## Tabulated minimum direct gap and mean nearest-neighbour distance for sheets that contain zinc

Here we turn to 13 sheets that contain zinc. Their minimum direct gap and mean nearest-neighbour distance, as listed in the table, come from calculations with PBEsol performed in VASP.

```
crystal   minimum direct gap (eV)  mean nearest-neighbour distance (Å)
ZnCl2                       4.621                               2.4475
ZnSiCl6                     3.852                               2.2467
Zn3CdBr8                    3.466                               2.6252
ZnCdBr4                     3.386                               2.6417
ZnSnCl6                     3.112                               2.4506
ZnO                         2.980                               1.9938
ZnGeCl6                     2.663                               2.3247
ZnSn5O6                     2.637                               2.1227
ZnPbCl6                     1.776                               2.4625
Zn4TeSe3                    1.643                               2.5230
ZnAl2Se4                    1.311                               2.3953
Zn2PI                       1.127                               2.3925
ZnGeSe2                     0.801                               2.4587
```

At the upper end of the minimum direct gap values stands ZnCl2 with 4.621 eV. The lower end is held by ZnGeSe2, with 0.801 eV. Ordering the crystals by minimum direct gap does not bring any clear order into their values of mean nearest-neighbour distance. The 3 crystals that contain selenium have a mean minimum direct gap of 1.252 eV, compared with 2.962 eV for the rest.